Below, the work function, density of states near the Fermi level and surface energy are listed for 15 films with (110) faces that contain titanium. These values were obtained from calculations with PBEsol in VASP.

| crystal | crystal structure | film | work function (eV) | DOS within 0.2 eV of the Fermi level (states/eV per atom) | surface energy (J/m²) |
|---|---|---|---|---|---|
| TiRu(110) | CsCl type | 8.6 Å | 4.681 | 0.709 | 2.8 |
| TiRu2W(110) | P4/mmm | 10.4 Å | 4.674 | 0.961 | 2.7 |
| TiCoCu2(110) | P4mm | 8.6 Å | 4.613 | 0.512 | 1.7 |
| TiW6(110) | C2/m | 13.0 Å | 4.588 | 0.718 | 3.8 |
| TiPdSi2(110) | Pmc2_1 | 8.8 Å | 4.543 | 0.559 | 1.2 |
| Ti2TaAl3(110) | Pmmm | 9.2 Å | 4.504 | 0.952 | 2.0 |
| Ti2CuAg(110) | P4mm | 8.9 Å | 4.403 | 0.883 | 1.9 |
| Ti2HgSn(110) | Pmmm | 4.8 Å | 4.358 | 1.289 | 1.2 |
| TiAl2Ag(110) | P4/mmm | 10.2 Å | 4.356 | 0.653 | 1.5 |
| TiWSi4(110) | F222 | 6.1 Å | 4.349 | 0.618 | 2.7 |
| Ti2AlMo(110) | Heusler | 4.4 Å | 4.267 | 1.574 | 2.3 |
| TiVC2(110) | P4/mmm | 12.6 Å | 4.194 | 0.354 | 1.5 |
| TiCuRuW(110) | P4mm | 4.4 Å | 4.156 | 0.909 | 2.1 |
| HfTiC2(110) | P4/mmm | 4.5 Å | 3.515 | 0.130 | 2.0 |
| Ti(110) | fcc | 11.5 Å | 3.387 | 1.558 | 2.1 |

No clear relation between the work function and the surface energy can be seen in this table. Of all crystals listed, TiRu(110) has the largest work function, at 4.681 eV, and Ti(110) the smallest, at 3.387 eV. A clear difference in surface energy (1.2 J/m² against 2.7 J/m²) is found between Ti2HgSn(110) and TiWSi4(110), even though their work functions (4.358 eV and 4.349 eV) are close.